Calculated longitudinal speed of sound and minimum direct gap of crystals of three elements

The following table gives the calculated longitudinal speed of sound and minimum direct gap of 16 crystals of three elements. The calculations were carried out with GFN1-xTB in tblite 0.8.0.

| crystal | structure | longitudinal speed of sound (km/s) | minimum direct gap (eV) |
|---|---|---|---|
| Si2PbN4 | P2_1/m | 5.43 | 1.031 |
| B4SbP3 | Amm2 | 8.58 | 1.162 |
| Cu4Br3Cl | Pm-3m | 4.20 | 1.774 |
| Si5PbC6 | P31m | 8.42 | 3.057 |
| Si4PbC5 | I-4m2 | 8.10 | 1.952 |
| ZrSi5C6 | P31m | 9.27 | 1.353 |
| Si5Ge6Sn | Pmm2 | 5.52 | 0.299 |
| B4PN3 | Amm2 | 13.57 | 1.004 |
| AlB4N5 | R3m | 13.07 | 1.082 |
| Si4PbC5 | I-4 | 8.13 | 2.560 |
| Cu2HgI4 | I-42m | 2.39 | 2.874 |
| Si6Ge5Sn | Cm | 5.67 | 0.151 |
| Si5PbN8 | Pm | 7.19 | 2.153 |
| Ag4Br3Cl | Pm-3m | 3.35 | 3.081 |
| AlB3P4 | P-43m | 9.23 | 0.508 |
| B6AsP5 | Cm | 10.05 | 2.206 |

The values of the longitudinal speed of sound extend from 2.39 km/s, obtained for Cu2HgI4, up to 13.57 km/s, obtained for B4PN3. The minimum direct gap and the longitudinal speed of sound do not appear to be related in any clear way for the crystals listed here.